## Table of work function and density of states near the Fermi level: films that contain phosphorus

This table holds calculated work function and density of states near the Fermi level for 10 films that contain phosphorus. The method was r2SCAN, and the program was VASP 6.6.1. The crystal structures were relaxed beforehand with PBEsol.

```
crystal,crystal structure,film,work function (eV),DOS within 0.2 eV of the Fermi level (states/eV per atom)
LiZn2HgP2(110),–,"8 Å, Hg at the surface",5.01,0.34
RuP(100),Pnma,5.5 Å,5.01,1.01
WP2(010),Cmc2_1,16.7 Å,5.00,0.28
MnP(001),Pnma,11.6 Å,4.95,0.59
Mo5P2C3(11-20),–,"7 Å, P at the surface",4.52,0.53
NbPSe(100),Immm,3.4 Å,4.29,0.79
SrCo2P2(101),I4/mmm,7.1 Å,4.22,0.48
YCuAsP(100),P4/nmm,7.6 Å,4.02,0.33
Nb2SbAsP2(100),–,"8 Å, Sb at the surface",3.85,0.42
Ca2P(10-11),R-3m,14.2 Å,2.54,0.46
```

Across these crystals, density of states near the Fermi level and work function appear unrelated.